Below are the mean nearest-neighbour distance, bulk modulus and elastic constant C33 of 16 crystals that contain platinum. All values were calculated with PET-OMat-S in UPET 0.3.1.

| crystal | mean nearest-neighbour distance (Å) | bulk modulus (GPa) | C33 (GPa) |
|---|---|---|---|
| PtSe (P4_2/mmc) | 2.46 | 103.7 | 227.94 |
| Al5Cu3Pt2 (P4/mmm) | 2.62 | 136.6 | 211.48 |
| Al2Pt (I4/mcm) | 2.64 | 138.2 | 309.36 |
| FeCo6Pt (P4/mmm) | 2.51 | 140.1 | 206.81 |
| Zn2AlPt3 (P4/mmm) | 2.66 | 171.5 | 218.22 |
| CoNi2Cu4Pt (P4mm) | 2.47 | 174.8 | 183.04 |
| MnFe6CoPt2 (P4mm) | 2.51 | 177.9 | 223.71 |
| Pd3Pt3Si2Ge (P-62m) | 2.46 | 179.9 | 205.92 |
| Co4Pt5 (I4/mmm) | 2.64 | 180.0 | 240.76 |
| Mn2Ni9Pt (P4/mmm) | 2.52 | 183.2 | 252.44 |
| HfPtRuSi2 (I-4m2) | 2.48 | 197.4 | 352.84 |
| Fe2CoNi2Pt3 (R3m) | 2.55 | 202.1 | 333.56 |
| AlPtIr (P3m1) | 2.55 | 213.6 | 423.69 |
| Pt2WMo5 (P-4m2) | 2.57 | 252.3 | 417.51 |
| Co3Pt2Re3 (P-6m2) | 2.62 | 253.4 | 425.10 |
| PtRu4 (P-3m1) | 2.65 | 280.5 | 507.22 |

- For elastic constant C33, the extremes were PtRu4 at 507.22 GPa and CoNi2Cu4Pt at 183.04 GPa.
- A higher elastic constant C33 tended to go with a higher bulk modulus.
- A counterexample was PtSe compared with CoNi2Cu4Pt. Its elastic constant C33 of 227.94 GPa exceeded the 183.04 GPa of CoNi2Cu4Pt, but its bulk modulus of 103.7 GPa was lower than the 174.8 GPa of CoNi2Cu4Pt.
- With almost equal elastic constant C33 (227.94 GPa for PtSe, 223.71 GPa for MnFe6CoPt2), the two differed clearly in bulk modulus, at 103.7 GPa and 177.9 GPa.

The calculations gave no answer on whether each of these crystals can be made. Some have been described only on paper.